Surface energy and mean nearest-neighbour distance of films that contain phosphorus

The table lists the surface energy and mean nearest-neighbour distance of 11 films that contain phosphorus, all calculated with SevenNet-l3i5 in SevenNet.

```json
[
  {"crystal": "YPO4(110)", "crystal structure": "I4_1/amd", "film": "4.9 Å", "surface energy (J/m²)": 0.83, "mean nearest-neighbour distance (Å)": 1.6784},
  {"crystal": "Co2ReWP2(100)", "crystal structure": "Pmn2_1", "film": "5.7 Å", "surface energy (J/m²)": 1.78, "mean nearest-neighbour distance (Å)": 2.2597},
  {"crystal": "WP2(010)", "crystal structure": "Cmc2_1", "film": "22.3 Å", "surface energy (J/m²)": 0.79, "mean nearest-neighbour distance (Å)": 2.2782},
  {"crystal": "AlP(11-20)", "crystal structure": "wurtzite", "film": "11.7 Å", "surface energy (J/m²)": 0.82, "mean nearest-neighbour distance (Å)": 2.3529},
  {"crystal": "Al5AsP4(11-20)", "crystal structure": "R3m", "film": "7.9 Å", "surface energy (J/m²)": 0.84, "mean nearest-neighbour distance (Å)": 2.3617},
  {"crystal": "Ga4As3P(11-20)", "crystal structure": "R3m", "film": "4.0 Å", "surface energy (J/m²)": 0.48, "mean nearest-neighbour distance (Å)": 2.3761},
  {"crystal": "AlGaInP3(110)", "crystal structure": "C222_1", "film": "5.3 Å", "surface energy (J/m²)": 0.76, "mean nearest-neighbour distance (Å)": 2.3956},
  {"crystal": "Ga3As2P(11-20)", "crystal structure": "P3m1", "film": "7.9 Å", "surface energy (J/m²)": 0.59, "mean nearest-neighbour distance (Å)": 2.4006},
  {"crystal": "Ga2SbP(100)", "crystal structure": "Pmn2_1", "film": "6.2 Å", "surface energy (J/m²)": 0.46, "mean nearest-neighbour distance (Å)": 2.4199},
  {"crystal": "In2AsP(11-20)", "crystal structure": "R3m", "film": "4.2 Å", "surface energy (J/m²)": 0.42, "mean nearest-neighbour distance (Å)": 2.5672},
  {"crystal": "In5As4P(11-20)", "crystal structure": "R3m", "film": "6.4 Å", "surface energy (J/m²)": 0.46, "mean nearest-neighbour distance (Å)": 2.6458}
]
```

Of the crystals in the table, Co2ReWP2(100) has the highest surface energy, at 1.78 J/m², while In2AsP(11-20) has the lowest, at 0.42 J/m². Crystals with a higher surface energy tend to have a smaller mean nearest-neighbour distance. Not every pair fits, however. Compared with WP2(010), Al5AsP4(11-20) has the higher surface energy, 0.84 J/m² against 0.79 J/m², and still its mean nearest-neighbour distance of 2.3617 Å is larger than the 2.2782 Å of WP2(010). The 5 crystals that contain arsenic have a mean surface energy of 0.56 J/m², against 0.91 J/m² for the others.